# Comparing crystals that contain iron by density of states near the Fermi level and maximum atomic spin moment

Here we collect 17 crystals that contain iron and their density of states near the Fermi level and maximum atomic spin moment. Every value was calculated with BLYP, using SIESTA. The crystal structures had been relaxed with PBEsol before these calculations.

| crystal | structure | DOS within 0.2 eV of the Fermi level (states/eV per atom) | max. spin moment of an atom (μB) |
|---|---|---|---|
| Fe3CoNi2 | P3m1 | 1.29 | 2.29 |
| FeNi6Pt | P4/mmm | 1.18 | 2.76 |
| Fe2CoNi | P4/mmm | 1.17 | 2.65 |
| FeCo6Pt | P4/mmm | 1.16 | 2.55 |
| FeCoNi | I4mm | 1.10 | 2.55 |
| Fe3CoPt2 | P3m1 | 1.10 | 2.80 |
| Fe3Pt | Cu3Au type | 1.08 | 2.66 |
| Fe2CoPt | Pmmm | 1.01 | 2.67 |
| FeCoPt2 | Pmmm | 1.00 | 2.97 |
| FeCo2NiB2 | Fmm2 | 1.00 | 2.02 |
| MnFe6 | C2/m | 0.99 | 2.17 |
| AlFe2Co | P4/mmm | 0.92 | 1.98 |
| FeNi | R-3m | 0.84 | 2.43 |
| FeNi2Pt | Imma | 0.81 | 2.98 |
| Al3Fe4 | I4/mmm | 0.64 | 2.16 |
| Fe2NiPt | Pmmm | 0.59 | 2.69 |
| La2AlFeO6 | I4/m | 0.18 | 3.77 |

Fe3CoNi2 comes out with the highest density of states near the Fermi level, at 1.29 states/eV per atom, while La2AlFeO6 has the lowest density of states near the Fermi level, at 0.18 states/eV per atom. In this table the density of states near the Fermi level and the maximum atomic spin moment do not seem to be related in any clear way. With a density of states near the Fermi level of 1.00 states/eV per atom for FeCoPt2 and 0.99 states/eV per atom for MnFe6, the two are almost equal there, yet the maximum atomic spin moment is 2.97 μB against 2.17 μB.